The table below holds 8 crystals of space group P4/mmm. Its columns give the density and volume per atom. The values come from calculations with PBE in the unnamed code. Unlike the other columns, the mean atomic mass is not computed. It is taken from the formula. One known trend applies. PBE usually overestimates volumes slightly, so it underestimates densities slightly.

| crystal | mean atomic mass (u) | density (g/cm³) | volume per atom (Å³) |
|---|---|---|---|
| Ti4C | 40.7 | 3.30 | 20.5 |
| Ti2NO | 31.4 | 5.39 | 9.7 |
| Zr2Cl | 72.6 | 5.75 | 21.0 |
| LiRu | 54.0 | 6.61 | 13.6 |
| Al3Co2Ru | 50.0 | 6.74 | 12.3 |
| NiGe | 65.7 | 8.27 | 13.2 |
| Pb4O | 169.0 | 9.99 | 28.1 |
| Tl2Re | 198.3 | 13.64 | 24.1 |

Pb4O has the largest volume per atom here, 28.1 Å³. Ti2NO has the smallest, 9.7 Å³. A larger volume per atom usually means a higher mean atomic mass in this table. The link is a tendency, not an exact one. One exception is Ti4C against NiGe. Ti4C has the larger volume per atom (20.5 Å³ against 13.2 Å³). Yet its mean atomic mass is lower: 40.7 u against 65.7 u.